Listed here are 10 phosphorus-doped crystals together with their density of states near the Fermi level, distance to the site's neighbours and change in volume per atom. All values were obtained from HSE06 calculations carried out in the unnamed code.

| crystal | crystal structure | defect | DOS within 0.4 eV of the Fermi level (states/eV per atom) | mean distance to neighbours (Å) | change in volume (%) |
|---|---|---|---|---|---|
| Nb3S4 | P6_3/m | P-doped, cell of 28 atoms | 0.27 | 2.54 | −0.04 |
| CuAsS | Pnma | P-doped, cell of 48 atoms | 0.02 | 2.30 | −0.65 |
| BeCu2GeSe4 | I-42m | P-doped, cell of 32 atoms | 0.17 | 2.24 | −1.01 |
| TiS | NiAs type | P-doped, cell of 36 atoms | 0.36 | 2.45 | 0.29 |
| Cu2GeSe3 | Imm2 | P-doped, cell of 30 atoms | 0.12 | 2.24 | −1.08 |
| BaZnPdSb2 | P4/nmm | P-doped, cell of 30 atoms | 0.23 | 2.50 | −1.54 |
| Zr5Te4 | I4/m | P-doped, cell of 27 atoms | 0.55 | 2.70 | −0.92 |
| Ir3S8 | R-3 | P-doped, cell of 33 atoms | 0.01 | 2.30 | −0.35 |
| YB4 | P4/mbm | P-doped, cell of 40 atoms | 0.11 | 1.89 | 2.49 |
| Sc2C | CdI2 type | P-doped, cell of 27 atoms | 0.59 | 2.50 | 3.08 |

As a rule, though with some exceptions, the distance to the site's neighbours is larger for crystals whose density of states near the Fermi level is higher. The tendency does not hold for P-doped BeCu2GeSe4 and P-doped CuAsS: P-doped BeCu2GeSe4 has the higher density of states near the Fermi level of the two, 0.17 states/eV per atom against 0.02 states/eV per atom, but its distance to the site's neighbours, 2.24 Å, is smaller than that of P-doped CuAsS, 2.30 Å. At 2.70 Å, P-doped Zr5Te4 has the largest distance to the site's neighbours in the table, and P-doped YB4, at 1.89 Å, has the smallest.